Below are the densities of states near the Fermi level of 9 crystals that contain bismuth. These were computed, not measured. We used PBE as run in GPAW. The geometries came from an earlier relaxation with LDA. The mean atomic mass came from the formula alone, not from the calculations.

```
crystal      structure  DOS within 0.2 eV of the Fermi level (states/eV per atom)  mean atomic mass (u)
GaInBi2            R3m                                                        0.1                 150.6
CuBiN2           I-42d                                                        0.4                  75.1
LiAlPbBi2         Pmmm                                                        0.5                 131.8
HgBi3       Cu3Au type                                                        0.6                 206.9
Ba2BiSbS6        Fm-3m                                                        0.3                  79.8
InBiTeO2          I4mm                                                        0.2                  96.7
BiSb       zinc blende                                                        0.5                 165.4
CoGeBi2O6           R3                                                        0.6                  64.6
InBiSeO2          I4mm                                                        0.1                  87.0
```

Among the crystals that contain indium, 3 in all, the density of states near the Fermi level averaged 0.1 states/eV per atom. The remaining crystals averaged 0.5 states/eV per atom. In these crystals, the mean atomic mass did not follow the density of states near the Fermi level in any clear way.